**Minimum direct gap and density of crystals of space group P2_1/c**

This section reports calculated minimum direct gap and density for 14 crystals of space group P2_1/c. All values come from rVV10 calculations carried out in VASP 6.6.1.

```
crystal     minimum direct gap (eV)  density (g/cm³)
H9C14NO                       0.394             1.51
H3C8NOF2                      0.917             1.86
As2TeH4C                      1.081             3.23
H2C5S2BrN2                    1.161             2.19
H10C14SNO                     1.268             1.52
H11C19                        1.315             1.31
HC2                           2.398             1.49
H9C12S2NO                     2.493             1.56
H3C4S                         2.505             1.53
H2SeC4N                       2.606             2.44
SiS2                          3.069             2.22
H4SeCN2                       3.334             2.03
H4CSN2                        4.124             1.38
H4CN2O                        4.463             1.43
```

In terms of minimum direct gap, H4CN2O (4.463 eV) and H9C14NO (0.394 eV) mark the two ends of the range. There is no evident trend linking the density to the minimum direct gap across these entries.